### A comparison of ionisation energy and band gap among films that contain lithium

For 13 films that contain lithium, the ionisation energy and band gap were calculated with PBE using SIESTA 5.4.2, and the results are collected in the following table. The crystal structures used here had been relaxed beforehand with PBEsol.

| crystal | crystal structure | film | ionisation energy (eV) | band gap (eV) |
|---|---|---|---|---|
| LiInSn(110) | half-Heusler | 4.7 Å | 3.502 | 0.38 |
| Li2HfF6(10-10) | P-31m | 12.9 Å | 8.633 | 7.63 |
| Li2TaNbO6(010) | Amm2 | 13.1 Å | 7.476 | 3.32 |
| LiNbO3(11-20) | R3c | 10.3 Å | 6.805 | 3.06 |
| Li3Ag2Br5(001) | – | 14 Å, Ag at the surface | 4.900 | 1.42 |
| Na2Li3Br5(001) | – | 14 Å, Na at the surface | 5.956 | 5.18 |
| Na3Li3I2Cl4(110) | P2/m | 6.9 Å | 5.926 | 4.31 |
| Sr2LiReO6(100) | I4/m | 11.0 Å | 5.337 | 0.66 |
| RbLiS(100) | P4/nmm | 13.1 Å | 3.549 | 2.54 |
| LiTaO3(11-20) | R3c | 7.7 Å | 6.906 | 3.05 |
| LiBr(001) | – | 14 Å, Li at the surface | 6.496 | 5.31 |
| LiGaSeS(100) | Pmn2_1 | 5.8 Å | 5.686 | 1.95 |
| LiAsSe2(010) | Cc | 10.8 Å | 5.083 | 0.83 |

The band gap and the ionisation energy broadly rise together. Where the band gap is larger, the ionisation energy is usually higher too. The trend does not hold for every pair. For Na2Li3Br5(001) the band gap is 5.18 eV, larger than the 3.05 eV of LiTaO3(11-20), but the ionisation energy of Na2Li3Br5(001) is 5.956 eV, which is lower than the 6.906 eV found for LiTaO3(11-20).

Likewise, RbLiS(100) does not follow the tendency when set beside Sr2LiReO6(100). Its band gap of 2.54 eV is larger than the 0.66 eV of Sr2LiReO6(100), while its ionisation energy, at 3.549 eV, is lower than the 5.337 eV of Sr2LiReO6(100). At 7.63 eV, the band gap of Li2HfF6(10-10) is largest among these crystals, and at 0.38 eV, that of LiInSn(110) is smallest.